We calculated the elastic constant C13, formation energy and maximum zone-centre phonon frequency without LO shift of 7 crystals that contain rhenium with SevenNet-0, using SevenNet 0.13.0, and the results are given below.

```
crystal    structure  C13 (GPa)  formation energy (eV/atom)  max. phonon at Γ, no LO shift (cm⁻¹)
Fe8ReW3         P3m1     177.96                      -0.155                                444.83
CoRe2B2       P4/mbm     249.44                      -0.191                                589.11
TiReGe         P-62m     167.75                      -0.469                                262.72
Li2IrReO6         R3     103.77                      -1.514                                731.40
RePbF6          R-3m      42.70                      -2.073                                588.35
SrReF6          R-3m      41.17                      -2.680                                614.23
BaReF6          R-3m      36.81                      -2.728                                584.18
```

Crystals with a higher formation energy mostly had a higher elastic constant C13 as well. A counterexample was Fe8ReW3 compared with CoRe2B2. Its formation energy of -0.155 eV/atom exceeded the -0.191 eV/atom of CoRe2B2, but its elastic constant C13 of 177.96 GPa was lower than the 249.44 GPa of CoRe2B2. The lowest elastic constant C13 in the table belonged to BaReF6 (36.81 GPa), the highest to CoRe2B2 (249.44 GPa).